For 18 crystals of space group P3m1, maximum zone-centre phonon frequency without LO shift and elastic constant C44 were calculated with PET-OMat-S using UPET. The results are listed below. These calculations do not show whether all of these crystals can be made. Some exist only on paper.

```
crystal	max. phonon at Γ, no LO shift (cm⁻¹)	C44 (GPa)
HfCrWC3	647	195.17
VSi3C4	834	76.66
B2AsN	873	107.01
CoCu4O5	458	13.83
SiSn2Pb5	252	9.29
Li3Mg5	321	12.70
AlSbAsN	581	9.43
CdCu2HgS4	303	10.41
Al3SbPN	684	29.57
KNaGe7	179	13.07
HfTa2CrN4	582	39.23
Ti2TaSiC4	765	66.21
In3NiPd	195	41.98
TiTa2CrN4	602	46.70
AlNi2Cu	322	35.02
AlInB4N6	1198	174.96
Ge2SnTe2Se	172	21.21
TiNbN2	567	41.91
```

Elastic constant C44 and maximum zone-centre phonon frequency without LO shift tend to rise together: where elastic constant C44 is higher, maximum zone-centre phonon frequency without LO shift is usually higher. In3NiPd and AlSbAsN do not fit this pattern. Elastic constant C44 is higher for In3NiPd (41.98 GPa against 9.43 GPa), while its maximum zone-centre phonon frequency without LO shift is lower (195 cm⁻¹ against 581 cm⁻¹). The 7 crystals that contain nitrogen have a mean maximum zone-centre phonon frequency without LO shift of 727 cm⁻¹. The others average 404 cm⁻¹.